We calculated maximum shift of a host atom and outward shift of the neighbours for 8 point defects in crystals that contain yttrium. The method was r2SCAN, and the program was the unnamed code.

```
crystal    crystal structure                                      defect  max. shift of a host atom (Å)  mean outward shift of neighbours (Å)
Y4Bi3Sb                Pm-3m         Sb-on-Bi antisite, cell of 32 atoms                           0.03                                −0.027
LaYAl6                 P-6m2  Al vacancy (site 1 of 2), cell of 47 atoms                           0.12                                −0.013
LaYNb2O8                  C2   O vacancy (site 1 of 4), cell of 23 atoms                           0.17                                 0.014
LuYB4C4                 P4/m          Y-on-Lu antisite, cell of 40 atoms                           0.02                                 0.015
BaY2O4                spinel                Ba vacancy, cell of 27 atoms                           0.13                                 0.100
Ba2YInTe5             Cmc2_1         Te-on-In antisite, cell of 36 atoms                           0.22                                 0.134
Y3Sc4N7                 C2/m   Y vacancy (site 1 of 2), cell of 41 atoms                           0.24                                 0.159
YScInN3                 P3m1  Sc vacancy (site 2 of 2), cell of 35 atoms                           0.19                                 0.178
```

The outward shift of the neighbours and the maximum shift of a host atom tend to rise together. One exception involves the Y-on-Lu antisite in LuYB4C4 and the Al vacancy in LaYAl6. Of the two, the Y-on-Lu antisite in LuYB4C4 has the larger outward shift of the neighbours, 0.015 Å to −0.013 Å. Its maximum shift of a host atom, at 0.02 Å, is smaller than the 0.12 Å of the Al vacancy in LaYAl6.